We calculated the ionisation energy and minimum direct gap of 11 single layers with HSE06@PBE, running GPAW 26.7.0, and the values are set out in the table below. The crystal structures had been relaxed beforehand with LDA.

```
crystal   ionisation energy (eV)  minimum direct gap (eV)
Sb2Se3                      5.37                     1.30
BiSb3Te6                    5.06                     1.24
ZrSeS                       6.14                     1.58
BN                          6.60                     6.17
Sb2S3                       5.62                     1.89
PbTe                        4.47                     1.46
BiSb3Se6                    5.62                     1.29
BiSb3S6                     6.07                     1.48
BiSbS3                      6.11                     1.39
ZnO                         6.01                     4.71
Bi2TeSe2                    6.15                     1.97
```

The values of the ionisation energy spanned the range between PbTe, with 4.47 eV, and BN, with 6.60 eV. Where the ionisation energy was higher, the minimum direct gap was mostly larger too. One exception was BiSbS3: its ionisation energy was higher than that of Sb2S3 (6.11 eV against 5.62 eV), yet its minimum direct gap, 1.39 eV, was smaller than the 1.89 eV of Sb2S3.